# Calculated density and mean nearest-neighbour distance of crystals that contain tantalum

Here we summarize PBEsol+SOC calculations in VASP 6.6.1 of the density and mean nearest-neighbour distance for 13 crystals that contain tantalum. Only the mean atomic mass is not a calculated result. It is obtained from the chemical formula.

| crystal | structure | density (g/cm³) | mean atomic mass (u) | mean nearest-neighbour distance (Å) |
|---|---|---|---|---|
| TaAgO3 | cubic perovskite | 9.03 | 67.36 | 2.14 |
| RbTaO3 | cubic perovskite | 7.98 | 62.88 | 2.18 |
| TaN | WC type | 15.18 | 97.48 | 2.22 |
| TaC | rock salt | 14.60 | 96.48 | 2.22 |
| TaNbC2 | P-6m2 | 10.83 | 74.47 | 2.26 |
| ZrTaC2 | P4/mmm | 10.46 | 74.05 | 2.26 |
| TaGe | zinc blende | 8.65 | 126.79 | 2.51 |
| TaAl3 | I4/mmm | 6.97 | 65.47 | 2.71 |
| TaMo3 | Fm-3m | 12.32 | 117.20 | 2.74 |
| TaRh | P4/mmm | 15.33 | 141.93 | 2.77 |
| TaIr | P4/mmm | 19.80 | 186.58 | 2.79 |
| TaPt | P4/mmm | 19.68 | 188.01 | 2.79 |
| TaAu | P4/mmm | 18.56 | 188.96 | 2.86 |

On the whole, a higher mean atomic mass goes with a higher density, but not in every case. Compare TaGe and TaC. The mean atomic mass is higher for TaGe (126.79 u against 96.48 u), but the density of TaGe is lower (8.65 g/cm³ against 14.60 g/cm³), contrary to the trend. Why is TaGe less dense than TaC when its atoms are heavier? They take up more room, 24.34 Å³ per atom against 10.98 Å³, and that explains it. The density spans from 6.97 g/cm³ for TaAl3 to 19.80 g/cm³ for TaIr.